This table covers 8 crystals that contain strontium. The columns give effective electron mass and bulk modulus, calculated with PBE using the unnamed code.

```
crystal,structure,electron mass (mₑ),bulk modulus (GPa)
Sr2YInTe5,Cmc2_1,0.20,29.59
Sr2SiN2Cl2,C2/m,0.46,37.50
SrMgO2,Pnma,0.36,65.89
BaSrIn2O5,Cc,0.27,92.85
SrCaTi2O6,Pmm2,0.67,100.02
SrCaZr2O6,Cmmm,0.55,145.91
SrHfO3,P4/mbm,0.51,149.65
BaSrHfTiO6,Pmmm,0.68,160.94
```

- Where the effective electron mass is larger, the bulk modulus is usually higher too.
- The tendency does not hold for Sr2SiN2Cl2 and BaSrIn2O5. Sr2SiN2Cl2 has a larger effective electron mass (0.46 mₑ vs. 0.27 mₑ). Its bulk modulus is nonetheless lower (37.50 GPa vs. 92.85 GPa).
- SrCaTi2O6 and SrHfO3 form one more exception. SrCaTi2O6 has the larger effective electron mass of the two, 0.67 mₑ against 0.51 mₑ. Its bulk modulus is lower all the same, 100.02 GPa against 149.65 GPa.
- The bulk modulus ranges from 29.59 GPa for Sr2YInTe5 to 160.94 GPa for BaSrHfTiO6.